## Distance to the site's neighbours, change in volume per atom and density of states near the Fermi level of point defects in crystals that contain tantalum

Each of the 6 point defects in crystals that contain tantalum in the table was calculated with PBEsol in VASP, and the columns give the distance to the site's neighbours, change in volume per atom and density of states near the Fermi level that came out.

| crystal | crystal structure | defect | mean distance to neighbours (Å) | change in volume (%) | DOS within 0.4 eV of the Fermi level (states/eV per atom) |
|---|---|---|---|---|---|
| TiTaAl6 | Cmmm | Sn-doped, cell of 32 atoms | 2.8728 | 1.36 | 0.294 |
| TaCo2 | P6_3/mmc | 12.5% Fe | 2.3443 | 0.25 | 1.332 |
| TaNbRu2 | P4/mmm | Zr-doped, cell of 32 atoms | 2.7177 | 0.36 | 0.862 |
| Ta5Si3 | I4/mcm | 8.33% Sb | 2.6977 | 1.91 | 0.396 |
| ZrTa6C7 | R-3m | 16.7% Mo | 2.1943 | -1.11 | 0.329 |
| ZrHfTaN3 | P3m1 | 3.7% O | 2.3273 | 0.04 | 0.335 |

A larger change in volume per atom is usually found in the crystals with a larger distance to the site's neighbours, although not in every case. Compare Sn-doped TiTaAl6 with Ta5Si3 with 8.33% Sb. Although Sn-doped TiTaAl6 has a larger distance to the site's neighbours (2.8728 Å versus 2.6977 Å), its change in volume per atom is smaller (1.36 % versus 1.91 %).

Sn-doped TiTaAl6 has the largest distance to the site's neighbours in the table, at 2.8728 Å, and ZrTa6C7 with 16.7% Mo has the smallest distance to the site's neighbours, at 2.1943 Å. For Zr-doped TaNbRu2 the distance to the site's neighbours is 2.7177 Å, for Ta5Si3 with 8.33% Sb it is 2.6977 Å, almost the same. Their change in volume per atom, on the other hand, is 0.36 % and 1.91 %.